Distance to the site's neighbours and density of states near the Fermi level computed for point defects in crystals that contain tantalum

Below are the distance to the site's neighbours and density of states near the Fermi level of 9 point defects in crystals that contain tantalum. The calculations used PBE as implemented in VASP 6.6.1.

```
crystal,crystal structure,defect,mean distance to neighbours (Å),DOS within 0.4 eV of the Fermi level (states/eV per atom)
Ta3Si,Pm-3n,25% Bi,3.0148,0.73
HfTaSe4,–,"6.25% Bi, sheet",2.9956,0.39
Ti2TaCo9,P4/mmm,11.1% Al,2.6259,1.01
TaMoN2,Pmm2,25% O,2.2812,0.53
Ta2NbC3,I4/mmm,"N-doped, cell of 30 atoms",2.2791,0.34
ZrTa2C3,P-3m1,8.33% B,2.2716,0.29
TiTa2NbC4,P2/m,12.5% Hf,2.2548,0.32
Ta5NbC6,Pmmm,20% Mo,2.2343,0.38
TaSiC2,P6_3mc,25% N,1.8683,0.36
```

There is a tendency for the density of states near the Fermi level to be higher when the distance to the site's neighbours is larger. ZrTa2C3 with 8.33% B and TaSiC2 with 25% N run counter to this tendency. The distance to the site's neighbours of ZrTa2C3 with 8.33% B (2.2716 Å) exceeds that of TaSiC2 with 25% N (1.8683 Å), whereas the density of states near the Fermi level of ZrTa2C3 with 8.33% B (0.29 states/eV per atom) is lower than that of TaSiC2 with 25% N (0.36 states/eV per atom). Similar distances to the site's neighbours do not guarantee similar densities of states near the Fermi level: Ta3Si with 25% Bi has 3.0148 Å and 0.73 states/eV per atom, HfTaSe4 with 6.25% Bi has 2.9956 Å and 0.39 states/eV per atom.